Worked example: the ionisation energy and band gap of films with (11-20) faces that contain oxygen

We begin with a table of 8 films with (11-20) faces that contain oxygen. It shows the ionisation energy and band gap of each crystal, calculated in Quantum ESPRESSO 7.5 with PBEsol.

| crystal | crystal structure | film | ionisation energy (eV) | band gap (eV) |
|---|---|---|---|---|
| GaAgO2(11-20) | R-3m | 7.5 Å | 5.2 | 0.722 |
| ZrCu2WO6(11-20) | R-3 | 10.4 Å | 5.7 | 0.956 |
| ScInSO(11-20) | – | 7 Å, O at the surface | 4.5 | 1.340 |
| Mg5Zn3Hg2O10(11-20) | – | 8 Å, Hg at the surface | 5.0 | 1.704 |
| MgGaInO4(11-20) | R3m | 6.7 Å | 6.1 | 1.831 |
| Li2NbSbO6(11-20) | R-3 | 7.7 Å | 7.1 | 2.116 |
| NaNbO3(11-20) | R3c | 8.2 Å | 7.1 | 2.835 |
| LiNbO3(11-20) | R-3 | 10.4 Å | 7.1 | 3.729 |

When we compare ionisation energy and band gap, we find that the two tend to rise together: a higher ionisation energy mostly goes with a larger band gap. The trend does not hold for GaAgO2(11-20) and ScInSO(11-20). Although the ionisation energy of GaAgO2(11-20) is higher (5.2 eV compared with 4.5 eV), its band gap of 0.722 eV is smaller than the 1.340 eV of ScInSO(11-20).

ZrCu2WO6(11-20) and Mg5Zn3Hg2O10(11-20) likewise do not follow the pattern. Of the two, ZrCu2WO6(11-20) has the higher ionisation energy (5.7 eV, compared with 5.0 eV for Mg5Zn3Hg2O10(11-20)). Its band gap, however, is smaller, with 0.956 eV for ZrCu2WO6(11-20) and 1.704 eV for Mg5Zn3Hg2O10(11-20). Of the crystals in the table, 3 contain niobium. Their mean ionisation energy is 7.1 eV, whereas the remaining crystals have a mean of 5.3 eV.